This table gives calculated layer spacing, band gap and electron affinity for 8 sheets that contain oxygen. The calculations used r2SCAN+D3(BJ) and were run in the unnamed plane-wave code.

```
crystal        form  layer spacing (Å)  band gap (eV)  electron affinity (eV)
AlHO2      4 layers             5.9828            5.3                   0.705
Al2Si4O11  2 layers             9.2524            5.1                   2.219
ZnSn2O3    2 layers             4.7697            1.9                   3.193
Cu2SO4     3 layers             3.6344            1.8                   3.365
MgSn2O3    2 layers             4.8694            0.6                   3.645
Au2SO4     2 layers             4.0261            1.7                   4.137
AgNO2      2 layers             3.4901            1.3                   5.270
VMoO5      2 layers             4.3462            0.7                   5.763
```

A larger band gap tends to go with a smaller electron affinity, although the relation is not strict. Against this tendency, the electron affinity of AgNO2 is larger than that of MgSn2O3, 5.270 eV as opposed to 3.645 eV, even though AgNO2 has the larger band gap of the two (1.3 eV as opposed to 0.6 eV). The largest band gap belongs to AlHO2 (5.3 eV), the smallest to MgSn2O3 (0.6 eV).